**Calculated lattice parameter a, shear modulus, elastic constant C11 and bulk modulus for crystals of space group R-3m that contain carbon**

The table lists 8 crystals of space group R-3m that contain carbon with their lattice parameter a, shear modulus, elastic constant C11 and bulk modulus. I calculated all values with GFN1-xTB in tblite 0.8.0.

```
crystal    a (Å)  shear modulus (GPa)  C11 (GPa)  bulk modulus (GPa)
GeC       3.3030                   93      282.8                 146
C         2.4577                  110     1169.0                 181
Ti3V2CN4  2.9152                  113      397.9                 232
Ti5C2N3   2.9914                  115      405.7                 247
Ti4MoC5   3.0434                  128      415.5                 235
Ti4VC5    3.0043                  132      449.9                 264
HfTi6C7   3.0618                  138      438.0                 250
SiC4      2.7444                  244      649.5                 335
```

I see a tendency for a higher shear modulus to go with a higher bulk modulus. It is not without exceptions. Compare Ti4MoC5 with Ti5C2N3: Ti4MoC5 has the higher shear modulus (128 GPa versus 115 GPa), but a bulk modulus (235 GPa) that is lower than that of Ti5C2N3 (247 GPa). The highest shear modulus in the table belongs to SiC4, at 244 GPa, and the lowest to GeC, at 93 GPa.